## Crystals of three elements: formation energy and elastic constant C11 from calculation

The values in the table are the formation energy and elastic constant C11 of 16 crystals of three elements, each calculated with PET-OMAD-S in UPET.

| crystal | structure | formation energy (eV/atom) | C11 (GPa) |
|---|---|---|---|
| GeSn2C | R3m | 0.62 | 111 |
| Ta2CdMo | Heusler | 0.27 | 185 |
| Si6SnPb | R3m | 0.21 | 114 |
| VAlC2 | P3m1 | 0.15 | 299 |
| NaCdC12 | P6/mmm | 0.02 | 584 |
| In4CuAg | I422 | −0.02 | 92 |
| TaV4Mo | F-43m | −0.06 | 286 |
| Ga2In3N5 | R3m | −0.18 | 238 |
| BaSrCd10 | P6/mmm | −0.25 | 72 |
| Li3MgCd4 | P-4m2 | −0.25 | 91 |
| Ge2SeS3 | R-3m | −0.25 | 110 |
| Cs2Mg5Sn3 | I4/mmm | −0.25 | 47 |
| Ca2HgH6 | I4/mmm | −0.26 | 90 |
| CaSn2Sb2 | P-3m1 | −0.28 | 48 |
| Li2AgSn | Heusler | −0.32 | 51 |
| SrGa3Pt | I4mm | −0.69 | 105 |

Crystals with a higher elastic constant C11 mostly had a higher formation energy as well. Not every pair followed this tendency. SrGa3Pt had the higher elastic constant C11 (105 GPa against 47 GPa for Cs2Mg5Sn3), yet its formation energy was lower: −0.69 eV/atom against −0.25 eV/atom. For the 3 crystals that contain carbon, the average elastic constant C11 was 331 GPa. The remaining crystals averaged 118 GPa.